### Calculated mean nearest-neighbour distance, minimum direct gap, ionisation energy and electron affinity of films with (111) faces

The table lists mean nearest-neighbour distance, minimum direct gap, ionisation energy and electron affinity for 14 films with (111) faces. All values were calculated with PBEsol in Quantum ESPRESSO.

| crystal | crystal structure | film | mean nearest-neighbour distance (Å) | minimum direct gap (eV) | ionisation energy (eV) | electron affinity (eV) |
|---|---|---|---|---|---|---|
| Ag8SeO3(111) | – | 11 Å, Se at the surface | 2.0948 | 0.644 | 5.1 | 4.453 |
| Na3LiO2(111) | – | 13 Å, Li at the surface | 2.3695 | 2.145 | 4.3 | 2.139 |
| Si3Cl(111) | – | 9 Å, H-capped, Cl at the surface | 2.2077 | 1.446 | 5.7 | 4.846 |
| CaClF(111) | – | 8 Å, F at the surface | 2.7699 | 5.007 | 6.3 | 1.532 |
| PbF2(111) | fluorite | 6.8 Å | 2.4115 | 4.573 | 6.5 | 2.051 |
| Li2O(111) | – | 13 Å, Li at the surface | 1.9790 | 3.066 | 4.0 | 0.899 |
| Si3Br(111) | – | 10 Å, H-capped, Br at the surface | 2.2929 | 1.336 | 5.3 | 4.586 |
| Mg2Sn(111) | antifluorite | 7.8 Å | 2.8594 | 1.143 | 3.5 | 3.089 |
| CdF2(111) | fluorite | 12.5 Å | 2.3350 | 3.318 | 8.3 | 5.180 |
| Cu2O(111) | Pn-3m | 7.3 Å | 1.8300 | 0.629 | 4.9 | 4.259 |
| Na2Li8O5(111) | – | 13 Å, Na at the surface | 2.0041 | 0.183 | 1.7 | 1.480 |
| Ag2O(111) | Pn-3m | 10.9 Å | 2.0406 | 0.389 | 5.0 | 4.647 |
| CaCl2(111) | fluorite | 3.8 Å | 2.9039 | 5.202 | 7.3 | 2.330 |
| Ag8SO3(111) | – | 11 Å, S at the surface | 2.0822 | 0.628 | 5.2 | 4.577 |

Of these crystals, CaCl2(111) has the largest mean nearest-neighbour distance, at 2.9039 Å. Cu2O(111) has the smallest mean nearest-neighbour distance, at 1.8300 Å. Crystals with a larger minimum direct gap mostly have a larger mean nearest-neighbour distance too. Compare Li2O(111) and Ag8SeO3(111). The minimum direct gap is larger for Li2O(111) (3.066 eV) than for Ag8SeO3(111) (0.644 eV). The mean nearest-neighbour distance is smaller for Li2O(111) (1.9790 Å) than for Ag8SeO3(111) (2.0948 Å).